For this exercise we computed the density, Debye temperature and volume per atom of 13 crystals that contain germanium with PET-OMat-S, using UPET, and collected the results in the following table. The column with the mean atomic mass is derived from the formula and does not come from the calculations. The calculations cannot tell us whether each of these crystals can be made, and a few of them exist only on paper.

| crystal | structure | density (g/cm³) | mean atomic mass (u) | elastic Debye temperature (K) | volume per atom (Å³) |
|---|---|---|---|---|---|
| Mg2TiGeO6 | R3 | 4.26 | 26.5 | 668.01 | 10.33 |
| MgZn3Si2Ge2N8 | P1 | 4.94 | 33.4 | 670.13 | 11.21 |
| HfSi3Ge2N8 | Cm | 6.20 | 37.1 | 773.45 | 9.95 |
| SiGe | zinc blende | 3.81 | 50.4 | 439.07 | 21.95 |
| Si3Ge2Sn | Cm | 4.07 | 58.0 | 372.38 | 23.70 |
| ZrVSiGe | Pmm2 | 6.12 | 60.7 | 369.98 | 16.48 |
| HfTiSi3Ge | Cm | 6.70 | 63.9 | 454.35 | 15.83 |
| CuGeAsSe | R3m | 5.33 | 72.5 | 264.93 | 22.61 |
| Si3GeSn4 | Cm | 4.62 | 79.0 | 286.33 | 28.35 |
| NiPdGe | P3m1 | 9.35 | 79.2 | 201.19 | 14.07 |
| SiGe3Sn6 | Pm | 5.15 | 95.8 | 237.37 | 30.92 |
| Lu2AgGe2 | P4/mbm | 9.68 | 120.6 | 283.26 | 20.68 |
| PdPt5SiGe2 | Amm2 | 14.97 | 139.5 | 223.05 | 15.47 |

Of all the crystals here, HfSi3Ge2N8 has the highest Debye temperature (773.45 K), while NiPdGe has the lowest (201.19 K). If you plot the Debye temperature against the mean atomic mass, most points follow a falling trend, so a higher mean atomic mass usually means a lower Debye temperature. You can see an exception in HfSi3Ge2N8 and Mg2TiGeO6: HfSi3Ge2N8 has the higher mean atomic mass of the two, 37.1 u compared with 26.5 u, and still its Debye temperature (773.45 K) is higher than that of Mg2TiGeO6 (668.01 K).